For 14 crystals that contain tungsten, the densities of states near the Fermi level were computed at the LAK level with VASP 6.6.1. The table gives the results. All crystals entered the calculations in structures previously relaxed with PBEsol. No calculation was needed for the mean atomic mass, which follows from the formula.

```
crystal      structure  DOS within 0.2 eV of the Fermi level (states/eV per atom)  mean atomic mass (u)
TiTaW2            Pmmm                                                       1.08                149.12
WN         zinc blende                                                       0.91                 98.92
AgPtW6            Pm-3                                                       0.80                175.75
AlW               Cmcm                                                       0.54                105.41
TaW2C2        P6_3/mmc                                                       0.49                114.53
TiWN            Pmn2_1                                                       0.46                 81.90
Ta2ReW3           Cmm2                                                       0.45                183.27
W2Mo            I4/mmm                                                       0.43                154.54
WMoO5             I4mm                                                       0.41                 51.40
Ta2Nb2WC5         R-3m                                                       0.35                 79.16
Sc2WN2O2         P-6m2                                                       0.33                 47.68
VWO5              I4mm                                                       0.32                 44.97
Sr2WO4          I4/mmm                                                       0.30                 60.44
TcWO6           P4/mmm                                                       0.21                 47.10
```

No crystal in the table exceeds the density of states near the Fermi level of TiTaW2, and none falls below that of TcWO6. Crystals with a higher mean atomic mass mostly have a higher density of states near the Fermi level as well.

Compare Ta2ReW3 and WN: the mean atomic mass is 183.27 u for Ta2ReW3 and 98.92 u for WN, while the density of states near the Fermi level is 0.45 states/eV per atom and 0.91 states/eV per atom. Against the tendency, the density of states near the Fermi level of Ta2ReW3 is lower. Likewise, W2Mo has a higher mean atomic mass than AlW (154.54 u against 105.41 u), and still its density of states near the Fermi level is lower: 0.43 states/eV per atom for W2Mo, 0.54 states/eV per atom for AlW. Crystals that contain oxygen (5 in the table) reach a mean density of states near the Fermi level of 0.31 states/eV per atom, compared with 0.61 states/eV per atom for the rest.